Calculated maximum shift of a host atom, defect formation energy and outward shift of the neighbours for nitrogen vacancies

Listed below are 8 nitrogen vacancies with their maximum shift of a host atom, defect formation energy and outward shift of the neighbours, all calculated in Quantum ESPRESSO 7.5 with PBEsol.

| crystal | crystal structure | defect | max. shift of a host atom (Å) | defect formation energy (eV) | mean outward shift of neighbours (Å) |
|---|---|---|---|---|---|
| Ge3N4 | P31c | N vacancy (site 4 of 4), cell of 27 atoms | 0.09 | 3.0 | -0.093 |
| BN | – | N vacancy, sheet, cell of 31 atoms | 0.06 | 8.3 | -0.059 |
| Hf8N5 | P-4m2 | N vacancy (site 1 of 4), cell of 25 atoms | 0.08 | 0.1 | 0.037 |
| Hf2CN | R-3m | N vacancy, cell of 27 atoms | 0.06 | 3.4 | 0.056 |
| Sc5AlN6 | P2/m | N vacancy (site 3 of 4), cell of 23 atoms | 0.11 | 3.5 | 0.061 |
| Zr6CN5 | P-3m1 | N vacancy (site 2 of 3), cell of 35 atoms | 0.09 | 3.5 | 0.082 |
| Y2Sc3N5 | C2/m | N vacancy (next to 3 Sc and 3 Y), cell of 29 atoms | 0.13 | 3.4 | 0.090 |
| Ca2HN | P-3m1 | N vacancy, cell of 35 atoms | 0.12 | 3.3 | 0.117 |

The outward shift of the neighbours ranges from -0.093 Å for the N vacancy in Ge3N4 to 0.117 Å for the N vacancy in Ca2HN. As a rule, the maximum shift of a host atom is larger where the outward shift of the neighbours is larger, with some exceptions. Compared with the N vacancy in Ge3N4, the N vacancy in Hf2CN has the larger outward shift of the neighbours (0.056 Å against -0.093 Å) and still the smaller maximum shift of a host atom (0.06 Å against 0.09 Å). Defect energies are given for neutral defects, with atoms exchanged with the pure elements.